This entry lists 8 magnesium-doped crystals that contain nitrogen together with their substitution energy, maximum gap near the Fermi level and distance to the site's neighbours, which I obtained from PBEsol calculations in VASP.

\begin{tabular}{lrrrrr}
\hline
crystal & crystal structure & defect & substitution energy (eV) & max. gap near the Fermi level (eV) & mean distance to neighbours (Å) \\
\hline
Ga2InN3 & P6\_3mc & Mg-doped, cell of 36 atoms & 0.7 & 0.728 & 2.09 \\
ScInN2 & R-3m & Mg-doped, −2\% biaxial strain in the (0001) plane, cell of 28 atoms & -1.3 & 1.740 & 2.28 \\
GaN & wurtzite & Mg-doped, cell of 36 atoms & 1.2 & 1.945 & 2.04 \\
Ga3AlN4 & P-43m & Mg-doped, cell of 32 atoms & 3.0 & 2.212 & 2.04 \\
NaNO3 & R-3c & Mg-doped, cell of 40 atoms & -0.1 & 2.955 & 2.11 \\
GaAl3N4 & Pm & Mg-doped, cell of 32 atoms & 3.3 & 3.333 & 2.04 \\
Al5GaN6 & P3m1 & Mg-doped, cell of 48 atoms & 3.4 & 3.436 & 2.03 \\
AlN & wurtzite & Mg-doped, cell of 36 atoms & 3.4 & 3.880 & 2.04 \\
\hline
\end{tabular}

The distance to the site's neighbours ranges from 2.03 Å for Mg-doped Al5GaN6 to 2.28 Å for Mg-doped ScInN2. As a rule, a larger distance to the site's neighbours goes with a lower substitution energy in this table. Averaged over the 5 crystals that contain gallium, the distance to the site's neighbours is 2.05 Å. For the rest it is 2.14 Å. These are neutral defects. Any atoms added or removed are exchanged with the pure elements.